A look at densities of states near the Fermi level in crystals that contain magnesium

Using Elk and PBE, we calculated the densities of states near the Fermi level for 9 crystals that contain magnesium, and the table shows the results. The crystal structures were relaxed beforehand with r2SCAN, a different method from the one used for these values. The mean atomic mass is simply worked out from the formula, not calculated like the other properties.

| crystal | mean atomic mass (u) | DOS within 0.2 eV of the Fermi level (states/eV per atom) |
|---|---|---|
| MgAu (CsCl type) | 110.64 | 0.273 |
| Mg2CdPb (F-43m) | 92.05 | 0.405 |
| MgPd (CsCl type) | 65.36 | 0.426 |
| MgAg (CsCl type) | 66.09 | 0.283 |
| La2MgAu2Sn (P3m1) | 135.80 | 0.754 |
| MgSc (CsCl type) | 34.63 | 1.240 |
| LiMg (CsCl type) | 15.62 | 0.413 |
| Mg2Pb (antifluorite) | 85.27 | 0.096 |
| Y2MgAu2Sn (P3m1) | 119.13 | 0.716 |

Knowing the mean atomic mass of a crystal here tells you little about its density of states near the Fermi level. Of all the crystals here, MgSc has the highest density of states near the Fermi level (1.240 states/eV per atom) and Mg2Pb the lowest (0.096 states/eV per atom).